9 crystals of space group P-4m2 listed. Their mean nearest-neighbour distance and maximum zone-centre phonon frequency without LO shift were calculated with MACE-MPA-0, run in MACE 0.3.16. Mean atomic mass is not a calculated result. It follows from the formula.

| crystal | mean atomic mass (u) | mean nearest-neighbour distance (Å) | max. phonon at Γ, no LO shift (cm⁻¹) |
|---|---|---|---|
| Ca4Te3Se | 78 | 2.992 | 210 |
| FeCo3Ni3Pt | 75 | 2.513 | 236 |
| LuTaO4 | 70 | 2.103 | 657 |
| HfNbS4 | 67 | 2.535 | 274 |
| ScZnAuC2 | 66 | 2.258 | 406 |
| ScTaO4 | 48 | 2.030 | 647 |
| Mn2NCl | 40 | 2.032 | 559 |
| RbMgScN2 | 37 | 2.343 | 480 |
| MgZn3O4 | 36 | 1.999 | 568 |

Most crystals here follow one pattern. The larger the mean nearest-neighbour distance, the lower the maximum zone-centre phonon frequency without LO shift. A few break it. LuTaO4 is an exception with respect to MgZn3O4. Its mean nearest-neighbour distance is larger (2.103 Å against 1.999 Å), but its maximum zone-centre phonon frequency without LO shift is higher (657 cm⁻¹ against 568 cm⁻¹). For maximum zone-centre phonon frequency without LO shift, LuTaO4 is at the top with 657 cm⁻¹ and Ca4Te3Se at the bottom with 210 cm⁻¹.